**Results for films that contain titanium: ionisation energy and electron affinity**

This page collects calculated ionisation energy and electron affinity for 9 films that contain titanium. The calculations used r2SCAN+rVV10 as implemented in VASP 6.6.1. All calculations start from structures relaxed with PBE.

```
crystal         crystal structure                   film  ionisation energy (eV)  electron affinity (eV)
TiC(110)              zinc blende                 11.7 Å                     3.7                   3.379
TiS(11-20)                WC type                  6.5 Å                     3.9                   3.753
ZrTiO4(001)                  P2_1                  5.1 Å                     4.7                   1.715
TiSi3C4(11-20)               P3m1                  7.8 Å                     4.9                   3.885
MgTi2O5(001)                 Cmcm                  5.1 Å                     6.3                   3.156
TiO2(001)                I4_1/amd                 12.1 Å                     6.5                   4.804
Ti2SO3(100)                     –  9 Å, S at the surface                     6.6                   6.203
TiSiO4(100)                  Cmmm                 12.6 Å                     8.0                   6.245
TiGe2O6(001)                   C2                 17.6 Å                     8.5                   4.066
```

- The electron affinity is largest for TiSiO4(100) and smallest for ZrTiO4(001), with values of 6.245 eV and 1.715 eV.
- Sorting by ionisation energy roughly sorts by electron affinity too: a higher ionisation energy mostly goes with a larger electron affinity.
- ZrTiO4(001) goes against this tendency. Its ionisation energy is higher than that of TiC(110) (4.7 eV against 3.7 eV), yet its electron affinity is smaller (1.715 eV against 3.379 eV).